## Table of maximum gap near the Fermi level and maximum shift of a host atom for magnesium vacancies in crystals that contain sulfur

The 11 magnesium vacancies in crystals that contain sulfur in the table come with their maximum gap near the Fermi level and maximum shift of a host atom. These are PBE results from VASP.

| crystal | crystal structure | defect | max. gap near the Fermi level (eV) | max. shift of a host atom (Å) |
|---|---|---|---|---|
| Mg3Cd3SeS5 | P3m1 | Mg vacancy (next to 1 S and 3 Se), cell of 35 atoms | 1.319 | 0.08 |
| Mg4ZnS5 | C2/m | Mg vacancy (site 1 of 2), cell of 29 atoms | 2.057 | 0.13 |
| Mg8SeS7 | P3m1 | Mg vacancy (site 7 of 8), cell of 47 atoms | 2.774 | 0.14 |
| MgCdS2 | P3m1 | Mg vacancy, cell of 35 atoms | 1.876 | 0.15 |
| Mg4Te3S | P3m1 | Mg vacancy (site 3 of 4), cell of 31 atoms | 1.705 | 0.18 |
| Mg2ZnS3 | Immm | Mg vacancy, cell of 29 atoms | 1.684 | 0.25 |
| Mg2SeS | R3m | Mg vacancy (next to 1 S and 3 Se), cell of 31 atoms | 1.969 | 0.26 |
| MgPb2SeS2 | Immm | Mg vacancy, cell of 29 atoms | 0.808 | 0.32 |
| Mg3TeSeS | P3m1 | Mg vacancy (next to 1 Se and 3 Te), cell of 53 atoms | 1.311 | 0.36 |
| Mg2Hg3Te4S | Cm | Mg vacancy (next to 4 Te), cell of 29 atoms | 0.334 | 0.36 |
| Mg2PbS3O12 | P6_3/m | Mg vacancy, cell of 35 atoms | 4.126 | 0.93 |

Sorting by maximum gap near the Fermi level does not bring any clear order into the maximum shift of a host atom. The Mg vacancy in Mg2PbS3O12 has the largest maximum shift of a host atom here (0.93 Å). The Mg vacancy in Mg3Cd3SeS5 has the smallest (0.08 Å).